The table lists the minimum direct gap and effective hole mass of 12 crystals of space group Cm, as calculated with r2SCAN in the unnamed plane-wave code. Prior to these calculations, the structures were relaxed with PBE. The mean atomic mass is not a calculated result but follows from the formula.

<table>
<tr><th>crystal</th><th>minimum direct gap (eV)</th><th>mean atomic mass (u)</th><th>hole mass (mₑ)</th></tr>
<tr><td>MgZn3O4</td><td>1.675</td><td>36</td><td>0.81</td></tr>
<tr><td>In8TeSeS6</td><td>1.801</td><td>82</td><td>0.86</td></tr>
<tr><td>Zn4Te2SeS</td><td>1.438</td><td>78</td><td>0.26</td></tr>
<tr><td>Cd5Se2S3</td><td>1.192</td><td>82</td><td>0.31</td></tr>
<tr><td>GaAlSb2</td><td>0.628</td><td>85</td><td>0.14</td></tr>
<tr><td>Si7Ge8Sn</td><td>0.690</td><td>56</td><td>0.14</td></tr>
<tr><td>Lu2TaPO8</td><td>3.795</td><td>57</td><td>2.95</td></tr>
<tr><td>GaAlP2</td><td>1.942</td><td>40</td><td>0.35</td></tr>
<tr><td>GaIn5P6</td><td>0.965</td><td>69</td><td>0.16</td></tr>
<tr><td>TiSiC2</td><td>1.220</td><td>25</td><td>0.89</td></tr>
<tr><td>Al3Ga2BN6</td><td>3.744</td><td>26</td><td>0.70</td></tr>
<tr><td>Bi2Sb2Te5Se</td><td>0.637</td><td>138</td><td>0.30</td></tr>
</table>

- For Lu2TaPO8, a minimum direct gap of 3.795 eV is calculated, which is the largest in the table. The smallest minimum direct gap is that of GaAlSb2, 0.628 eV.
- Crystals with a larger minimum direct gap tend to have a larger effective hole mass as well.
- GaAlP2 and TiSiC2 go against this. Although the minimum direct gap of GaAlP2 (1.942 eV) is larger than that of TiSiC2 (1.220 eV), a smaller effective hole mass is obtained for GaAlP2: 0.35 mₑ against 0.89 mₑ.